## Computed volumes per atom across crystals that contain tin

We calculate volumes per atom for 8 crystals that contain tin with HSE06, using the unnamed code, and list them below. Unlike the other values, the mean atomic mass follows directly from the formula.

| crystal | structure | mean atomic mass (u) | volume per atom (Å³) |
|---|---|---|---|
| InAuSn | I4/mmm | 144 | 23.37 |
| AuSn4 | Ccce | 134 | 25.30 |
| CuPd2Sn | Pmmm | 99 | 15.50 |
| CdCu2SnSe2S2 | Fmm2 | 73 | 23.13 |
| BeAg2SnS4 | I-4 | 59 | 21.31 |
| V6AlSn | Pm-3 | 56 | 14.10 |
| SiSnP2 | I-42d | 52 | 21.39 |
| SnO2 | I4_1/amd | 50 | 13.53 |

Sorting by volume per atom roughly sorts by mean atomic mass too: the larger the volume per atom, the higher the mean atomic mass, on the whole. Not every pair follows the rule. The volume per atom of SiSnP2 is larger than that of CuPd2Sn, 21.39 Å³ against 15.50 Å³, yet its mean atomic mass, 52 u, is lower than that of CuPd2Sn, 99 u.